Calculated formation energy and mean nearest-neighbour distance for crystals that contain palladium

The table below lists the formation energy and mean nearest-neighbour distance of 13 crystals that contain palladium, calculated with r2SCAN in the unnamed code. The mean atomic mass column is derived from the formula of each crystal, not calculated.

```
crystal        structure  mean atomic mass (u)  formation energy (eV/atom)  mean nearest-neighbour distance (Å)
Lu2Ga8Pd          P4/mmm                  92.2                       -0.51                                 2.74
TlPd3             I4/mmm                 130.9                       -0.26                                 2.83
Na4CuPdF8            P-1                  29.6                       -2.40                                 2.03
CaPd2        cubic Laves                  84.3                       -0.72                                 2.87
PdSi4               Ccce                  43.8                        0.12                                 2.43
Mn2NiPd           P4/mmm                  68.7                       -0.34                                 2.59
In3AuPd4           P-6m2                 120.9                       -0.03                                 2.79
NiPdSi2           Pmc2_1                  55.3                       -0.48                                 2.33
HfTiPd6           P4/mmm                 108.1                       -0.77                                 2.76
Zr3Al3Ag2Pd        P-62m                  75.2                       -0.48                                 2.68
Co2PdSi6           P-3m1                  43.6                       -0.34                                 2.29
CoPdRu2Si2         P-6m2                  70.6                       -0.22                                 2.41
ScZnPd              Cmcm                  72.3                       -0.75                                 2.68
```

Reading down the mean nearest-neighbour distance column, the largest value is that of CaPd2, 2.87 Å, and the smallest value is that of Na4CuPdF8, 2.03 Å. As a rule, though not without exception, a crystal with a higher mean atomic mass also has a larger mean nearest-neighbour distance. Compare In3AuPd4 and CaPd2: the mean atomic mass is 120.9 u for In3AuPd4 and 84.3 u for CaPd2, so In3AuPd4 has the higher mean atomic mass. Its mean nearest-neighbour distance, however, is smaller: 2.79 Å against 2.87 Å.